For 9 crystals with the hcp structure, we calculated the basal-plane product of resistivity and mean free path, Poisson's ratio and c-axis Drude plasma energy with PBE in VASP 6.6.1, and the results are listed in the table.

| crystal | basal-plane product of resistivity and mean free path (×10⁻¹⁶ Ω m²) | Poisson's ratio | c-axis Drude plasma energy (eV) |
|---|---|---|---|
| Al | 4.948 | 0.37 | 13.5 |
| Ir | 5.000 | 0.32 | 10.3 |
| Ru | 5.212 | 0.24 | 9.3 |
| Tc | 5.659 | 0.30 | 9.1 |
| Os | 6.487 | 0.24 | 9.2 |
| Ag | 8.421 | 0.36 | 8.9 |
| Sc | 14.144 | 0.25 | 4.9 |
| Hf | 15.165 | 0.28 | 4.3 |
| Zr | 16.220 | 0.34 | 4.3 |

In this table there is no clear relation between basal-plane product of resistivity and mean free path and Poisson's ratio.